The table lists the density of states near the Fermi level and work function of 9 films with (100) faces, calculated with PBE in Quantum ESPRESSO 7.5.

```
crystal        crystal structure                   film  DOS within 0.2 eV of the Fermi level (states/eV per atom)  work function (eV)
WP(100)                        –  9 Å, P at the surface                                                      0.563               4.937
CaCo2As2(100)             I4/mmm                  4.0 Å                                                      0.789               4.603
Al2Pt(100)                I4/mcm                 15.2 Å                                                      0.423               4.127
PtBi2(100)                I4/mmm                  6.8 Å                                                      0.602               4.344
Si5Ge3C2(100)              I-4m2                  7.1 Å                                                      0.220               4.562
TaV(100)                    Cmmm                  6.4 Å                                                      1.623               3.791
NbAl2Ni(100)               I-4m2                  5.7 Å                                                      0.753               4.210
Hf3NbN4(100)                C2/m                  5.2 Å                                                      0.768               4.169
TiNbP2(100)                 Imm2                  6.6 Å                                                      0.994               4.595
```

WP(100) has the largest work function in the table, 4.937 eV, and TaV(100) has the smallest work function, 3.791 eV. Sorting the rows by density of states near the Fermi level leaves the work function without any recognisable pattern.